### Table of band gap and surface energy for films with (010) faces that contain gallium

The table below lists band gap and surface energy for 16 films with (010) faces that contain gallium. These are calculated values, obtained with PBEsol using VASP.

| crystal | crystal structure | film | band gap (eV) | surface energy (J/m²) |
|---|---|---|---|---|
| GaIn3P4(010) | Cm | 8.1 Å | 1.618 | 0.603 |
| Al2GaN3(010) | Imm2 | 4.7 Å | 1.514 | 2.516 |
| Y2AlGaN4(010) | Cm | 8.7 Å | 1.435 | 0.822 |
| Ga2AsN(010) | Cm | 10.7 Å | 1.304 | 0.673 |
| GaIn3N4(010) | Cm | 3.4 Å | 1.208 | 1.188 |
| Al2Ga3Sb4As(010) | Cm | 4.3 Å | 1.204 | 0.510 |
| AlGaInAs3(010) | Imm2 | 8.2 Å | 0.932 | 0.660 |
| AlGaInSb3(010) | Imm2 | 4.4 Å | 0.828 | 0.453 |
| Ga3As2P(010) | Imm2 | 17.8 Å | 0.819 | 0.701 |
| AlGaIn3P5(010) | Cm | 6.0 Å | 0.532 | 0.814 |
| Ga(010) | Cmce | 7.6 Å | 0.000 | 0.942 |
| Li2Ga(010) | Cmcm | 4.7 Å | 0.000 | 1.142 |
| GaAlSb2(010) | Cm | 8.3 Å | 0.000 | 0.569 |
| Al3Ga2(010) | Immm | 10.3 Å | 0.000 | 0.841 |
| Zr2GaBi(010) | Amm2 | 7.8 Å | 0.000 | 1.607 |
| GaIn2Sb2As(010) | Imm2 | 19.9 Å | 0.000 | 0.471 |

In this table there is no clear relation between the surface energy and the band gap. Among the crystals, 4 contain nitrogen. Their average band gap is 1.365 eV, against 0.494 eV for the rest of the table. A similar surface energy does not mean a similar band gap. Y2AlGaN4(010) has 0.822 J/m² and AlGaIn3P5(010) has 0.814 J/m², yet the band gaps are 1.435 eV and 0.532 eV.